For 7 sheets that contain iodine we compute the mean nearest-neighbour distance and band gap with PBEsol in VASP. The table gives the values.

| crystal | mean nearest-neighbour distance (Å) | band gap (eV) |
|---|---|---|
| PbIF | 2.803 | 2.29 |
| PbIBr | 3.090 | 2.63 |
| Zr2Hf2P4I3Cl | 2.628 | 1.09 |
| PbICl | 2.990 | 2.66 |
| NiICl | 2.496 | 0.00 |
| Na2ReI6 | 2.817 | 0.84 |
| BiI3 | 3.072 | 2.57 |

Among the crystals, PbICl reaches the largest band gap with 2.66 eV, while NiICl shows the smallest band gap with 0.00 eV. In most cases a larger mean nearest-neighbour distance comes with a larger band gap. A case that does not fit is the comparison of PbIBr (mean nearest-neighbour distance 3.090 Å, band gap 2.63 eV) with PbICl (mean nearest-neighbour distance 2.990 Å, band gap 2.66 eV), where the larger mean nearest-neighbour distance is accompanied by a smaller band gap. PbIF and Na2ReI6 have nearly the same mean nearest-neighbour distance (2.803 Å and 2.817 Å), but clearly different values of the band gap (2.29 eV and 0.84 eV). The mean band gap is 2.53 eV among the 3 crystals that contain lead and 1.12 eV among the others.